Calculated volume per atom and lattice parameter c are given for 6 crystals of space group C2 that contain germanium. The calculations used vdW-DF-cx and were run in SIESTA 5.4.2.

\begin{tabular}{lrr}
\hline
crystal & volume per atom (Å³) & c (Å) \\
\hline
HfTaSi2Ge2 & 16.1 & 5.102 \\
TaVSi2Ge2 & 14.7 & 4.953 \\
Cd2Ge2AsP3 & 23.4 & 5.839 \\
GeC2O6 & 9.0 & 4.902 \\
ZrTaSi2Ge2 & 16.2 & 5.121 \\
TiTaSi2Ge2 & 15.2 & 5.011 \\
\hline
\end{tabular}

Of the crystals listed, Cd2Ge2AsP3 has the largest volume per atom, at 23.4 Å³, and GeC2O6 the smallest, at 9.0 Å³. For all crystals listed, the order by volume per atom matches the order by lattice parameter c without deviation. In the series TiTaSi2Ge2 15.2 Å³, ZrTaSi2Ge2 16.2 Å³, HfTaSi2Ge2 16.1 Å³, where one element changes down its group, the volume per atom does not change monotonically.